## Crystals of space group P3m1: Fermi velocity and mean nearest-neighbour distance

Here are calculated Fermi velocity and mean nearest-neighbour distance for 9 crystals of space group P3m1. The calculations were done with AM05 in VASP 6.6.1.

| crystal | mean Fermi velocity (×10⁵ m/s) | mean nearest-neighbour distance (Å) |
|---|---|---|
| AlCuPt | 6.95 | 2.549 |
| AlCuIr | 5.53 | 2.544 |
| NbAlPC | 5.38 | 2.107 |
| In2CO | 4.33 | 2.186 |
| In2AsN | 3.85 | 2.292 |
| NbAlCO | 3.76 | 1.948 |
| NbVCN | 3.71 | 2.099 |
| NbAlCN | 2.33 | 1.984 |
| AlCuO2 | 1.13 | 1.825 |

The largest mean nearest-neighbour distance in the table belongs to AlCuPt (2.549 Å), the smallest to AlCuO2 (1.825 Å). I see a general tendency for a larger mean nearest-neighbour distance to go with a higher Fermi velocity. One exception is In2AsN: its mean nearest-neighbour distance is larger than that of NbAlPC (2.292 Å against 2.107 Å), yet its Fermi velocity is lower (3.85 ×10⁵ m/s against 5.38 ×10⁵ m/s).